Below are the defect formation energy, maximum shift of a host atom and outward shift of the neighbours of 7 point defects in crystals that contain silicon, all calculated with PET-MAD-S 1.6 using UPET.

```
crystal    crystal structure                                                                                              defect  defect formation energy (eV)  max. shift of a host atom (Å)  mean outward shift of neighbours (Å)
Si7Ge                     R3                                                          Si vacancy (site 3 of 3), cell of 31 atoms                         1.994                           1.06                                  −0.4
Si2Ge2SnC               P3m1                                                         Si vacancy (next to 4 Ge), cell of 23 atoms                         2.532                           0.27                                  −0.3
Si2GeC                 P-4m2                                                                         C vacancy, cell of 31 atoms                         1.172                           0.27                                  −0.1
HfTiSi4                 F222                                                         Si vacancy (14-fold site), cell of 35 atoms                         1.767                           0.13                                   0.0
Si2Ge3Sn               I-4m2  Sn-on-Ge antisite (next to 2 Si and 2 Sn), +1% biaxial strain in the (001) plane, cell of 54 atoms                         0.413                           0.12                                   0.1
PdPtSi2               Pmn2_1                        Si-on-Pt antisite, +1.6% biaxial strain in the (001) plane, cell of 32 atoms                         3.011                           0.12                                   0.0
ThGaSi                 I-4m2                                                                 Si-on-Ga antisite, cell of 30 atoms                         0.163                           0.06                                   0.0
```

Of the crystals in the table, the Si vacancy in Si7Ge has the largest maximum shift of a host atom, at 1.06 Å, and the Si-on-Ga antisite in ThGaSi has the smallest maximum shift of a host atom, at 0.06 Å. The maximum shift of a host atom and the outward shift of the neighbours tend to move in opposite directions in this set.

The tendency does not hold for the Sn-on-Ge antisite in Si2Ge3Sn and the Si-on-Ga antisite in ThGaSi. With 0.12 Å against 0.06 Å, the Sn-on-Ge antisite in Si2Ge3Sn has the larger maximum shift of a host atom, but its outward shift of the neighbours, 0.1 Å, is larger than that of the Si-on-Ga antisite in ThGaSi, 0.0 Å. For the crystals that contain germanium, 4 in all, the mean maximum shift of a host atom comes to 0.43 Å, against 0.10 Å for the remaining ones.